### Calculated formation energy and volume per atom of crystals of two elements

Below are formation energy and volume per atom of 16 crystals of two elements, calculated with PET-OMat-S using UPET 0.3.1.

\begin{tabular}{lrr}
\hline
crystal & formation energy (eV/atom) & volume per atom (Å³) \\
\hline
Fe4N (P-43m) & 0.2138 & 10.9 \\
Co3Ru (P-6m2) & 0.1130 & 11.7 \\
NbC (WC type) & -0.1362 & 11.8 \\
GeC (wurtzite) & 0.3726 & 12.2 \\
CuPt (CsCl type) & -0.1007 & 13.7 \\
Rh3W (P6\_3/mmc) & -0.2973 & 14.3 \\
CrPd3 (R-3m) & 0.0304 & 14.6 \\
TaZn3 (Cu3Au type) & -0.0710 & 15.1 \\
NbPd3 (I4/mmm) & -0.4215 & 15.7 \\
HfV3 (P4/mmm) & 0.0843 & 15.7 \\
AuPt2 (C2/c) & 0.0571 & 16.3 \\
NiSi (zinc blende) & 0.2397 & 17.0 \\
Au5Sn (F-43m) & 0.0365 & 20.3 \\
Zn3As2 (Pn-3m) & 0.0198 & 21.2 \\
Si7Sn (Amm2) & 0.0845 & 22.1 \\
LiSb2 (Cmcm) & -0.1797 & 24.7 \\
\hline
\end{tabular}

At the top of the range in volume per atom stands LiSb2 with 24.7 Å³. At the bottom stands Fe4N with 10.9 Å³. The volume per atom and the formation energy of these crystals vary independently, as far as the table shows.